### Calculated work function and surface energy of films that contain gold

Using r2SCAN in GPAW, we obtained the work function and surface energy of 12 films that contain gold. The table shows them.

| crystal | crystal structure | film | work function (eV) | surface energy (J/m²) |
|---|---|---|---|---|
| TlAuSe2(100) | I-4m2 | 9.2 Å | 4.7 | 0.0 |
| K2Au3(100) | Immm | 7.3 Å | 3.2 | 0.5 |
| AuSn4(001) | Ccce | 13.0 Å | 4.3 | 0.5 |
| AuSnAs(100) | C2 | 13.3 Å | 5.0 | 0.5 |
| CaCdAu2(110) | Heusler | 9.7 Å | 3.4 | 0.7 |
| AgAu3(111) | Cu3Au type | 9.4 Å | 4.9 | 0.9 |
| GaAu(100) | Pnma | 12.1 Å | 4.6 | 0.9 |
| CuAu3(111) | Cu3Au type | 6.9 Å | 5.1 | 1.0 |
| ScInAu2(110) | Heusler | 7.1 Å | 4.2 | 1.0 |
| MgGaAu2(10-10) | P6_3/mmc | 7.6 Å | 4.4 | 1.2 |
| Al5Cu4Au(010) | Cm | 8.2 Å | 4.8 | 1.3 |
| YAuSn(110) | half-Heusler | 11.7 Å | 3.9 | 1.4 |

In this table, work function and surface energy show no clear relation. The highest surface energy in the table belongs to YAuSn(110) (1.4 J/m²). The lowest surface energy belongs to TlAuSe2(100) (0.0 J/m²).